The table below lists the Fermi velocity, volume per atom and density of states near the Fermi level of 7 crystals of space group F-43m that contain copper, calculated with PBEsol in ABINIT 10.8.3. Only the mean atomic mass stands apart from the calculated values, because it is determined by the formula.

| crystal | mean Fermi velocity (×10⁵ m/s) | mean atomic mass (u) | volume per atom (Å³) | DOS within 0.2 eV of the Fermi level (states/eV per atom) |
|---|---|---|---|---|
| TiAlCuPt | 2.7 | 83 | 14.095 | 0.4 |
| TiAlNiCu | 3.2 | 49 | 12.753 | 0.5 |
| AlCuWMo | 5.1 | 93 | 14.397 | 0.6 |
| CuAgPdGe | 7.3 | 88 | 14.566 | 0.4 |
| CuAgPdSn | 10.3 | 99 | 15.898 | 0.3 |
| AlCuAgPd | 10.8 | 76 | 14.092 | 0.3 |
| InCuAgPd | 11.1 | 98 | 15.677 | 0.3 |

In the table, CuAgPdSn has the largest volume per atom and TiAlNiCu the smallest, with values of 15.898 Å³ and 12.753 Å³ respectively. We can see a general tendency here: where the mean atomic mass is higher, the volume per atom is mostly larger as well. AlCuWMo is one case that doesn't fit. Its mean atomic mass of 93 u is higher than the 88 u of CuAgPdGe. Its volume per atom of 14.397 Å³ is smaller than the 14.566 Å³ of CuAgPdGe. Among the crystals, 4 contain aluminium. Their volume per atom averages 13.834 Å³, and that of the others averages 15.380 Å³.